A table of maximum atomic spin moment and maximum atomic orbital moment for point defects in crystals that contain magnesium

Below are the maximum atomic spin moment and maximum atomic orbital moment of 12 point defects in crystals that contain magnesium. All values were calculated with PBEsol+SOC in VASP. The crystal structures had been relaxed with r2SCAN before these calculations.

```
crystal,crystal structure,defect,max. spin moment of an atom (μB),max. orbital moment of an atom (μB)
MgO2,Pa-3,"Br-doped, cell of 48 atoms",0.47,0.000
MgGeN2,Pna2_1,"B-doped, cell of 32 atoms",0.28,0.001
Mg3N2,P6_3/mmc,"C-doped, cell of 70 atoms",0.31,0.003
Mg14Ge5O24,Pbam,"Mg vacancy (site 6 of 6), cell of 85 atoms",0.38,0.005
Mg2AlAgTe4,I-42m,"Ti-doped, cell of 40 atoms",0.88,0.023
Mg6NiO8,Fm-3m,"O vacancy (6-fold site), cell of 59 atoms",0.35,0.024
Mg2CdSe3,Cc,5.56% As,0.27,0.044
Mg3BN3,P6_3/mmc,"Ge-doped, cell of 42 atoms",0.28,0.051
Mg2GeO4,spinel,"P-doped, cell of 56 atoms",0.34,0.107
Mg4NiO5,C2/m,"Ga-doped, cell of 50 atoms",1.42,0.138
MgCN2,P6_3/mmc,"Au-doped, cell of 72 atoms",0.38,0.148
MgO,rock salt,"Au-doped, cell of 32 atoms",0.49,0.310
```

Comparing the maximum atomic spin moment with the maximum atomic orbital moment across the table reveals no clear pattern. Ga-doped Mg4NiO5 has the largest maximum atomic spin moment in the table, 1.42 μB, and Mg2CdSe3 with 5.56% As has the smallest, 0.27 μB.